## Maximum shift of a host atom and outward shift of the neighbours computed for a set of mercury vacancies

The maximum shift of a host atom and outward shift of the neighbours given here for 18 mercury vacancies are results of r2SCAN calculations run in VASP.

```
crystal,crystal structure,defect,max. shift of a host atom (Å),mean outward shift of neighbours (Å)
MgHg2N2,P-3m1,"Hg vacancy, cell of 34 atoms",0.19,0.182
Mg5Hg3,P6_3/mcm,"Hg vacancy, cell of 31 atoms",0.13,-0.028
LiHg,CsCl type,"Hg vacancy, cell of 31 atoms",0.07,-0.032
HgPd,P4/mmm,"Hg vacancy, cell of 31 atoms",0.16,-0.042
ZnHgTeS,P3m1,"Hg vacancy, cell of 35 atoms",0.25,-0.137
Cd3HgSeS3,P3m1,"Hg vacancy, cell of 31 atoms",0.24,-0.145
CdHgS2,P-4m2,"Hg vacancy, cell of 31 atoms",0.18,-0.152
CdHg2Se3,P3m1,"Hg vacancy (site 1 of 2), cell of 23 atoms",0.22,-0.206
ZnHgS2,P3m1,"Hg vacancy, cell of 35 atoms",0.30,-0.232
CdHg3Te4,R3m,"Hg vacancy (site 1 of 3), cell of 31 atoms",0.26,-0.234
Cd2HgTe3,I-4m2,"Hg vacancy, cell of 29 atoms",0.25,-0.251
HgTe,wurtzite,"Hg vacancy, cell of 35 atoms",0.27,-0.256
Hg2SeS,P3m1,"Hg vacancy (next to 1 S and 3 Se), cell of 35 atoms",0.30,-0.267
ZnCd2Hg3Te6,P3m1,"Hg vacancy (site 3 of 3), cell of 35 atoms",0.28,-0.268
Hg3Te2S,P3m1,"Hg vacancy (next to 4 Te), cell of 23 atoms",0.33,-0.289
Hg2TeS,P6_3mc,"Hg vacancy (next to 1 S and 3 Te), cell of 31 atoms",0.34,-0.299
TiHg4GeSe8,C2,"Hg vacancy (site 2 of 3), cell of 27 atoms",1.27,-0.303
Be2Hg5Te7,R3m,"Hg vacancy (site 4 of 5), cell of 41 atoms",0.36,-0.341
```

Among these crystals, the maximum shift of a host atom is largest for the Hg vacancy in TiHg4GeSe8 (1.27 Å) and smallest for the Hg vacancy in LiHg (0.07 Å). Crystals with a larger maximum shift of a host atom tend to have a smaller outward shift of the neighbours. The tendency does not hold for the Hg vacancy in ZnHgTeS and the Hg vacancy in CdHg2Se3. Although the Hg vacancy in ZnHgTeS has a larger maximum shift of a host atom, 0.25 Å against 0.22 Å, its outward shift of the neighbours of -0.137 Å is larger than the -0.206 Å of the Hg vacancy in CdHg2Se3. The Hg vacancy in ZnHgS2 and the Hg vacancy in HgTe also depart from the tendency. Although the Hg vacancy in ZnHgS2 has the larger maximum shift of a host atom of the two (0.30 Å against 0.27 Å), its outward shift of the neighbours of -0.232 Å is larger than the -0.256 Å found for the Hg vacancy in HgTe. For the 4 crystals that contain selenium, the mean maximum shift of a host atom is 0.51 Å, against 0.24 Å for the rest.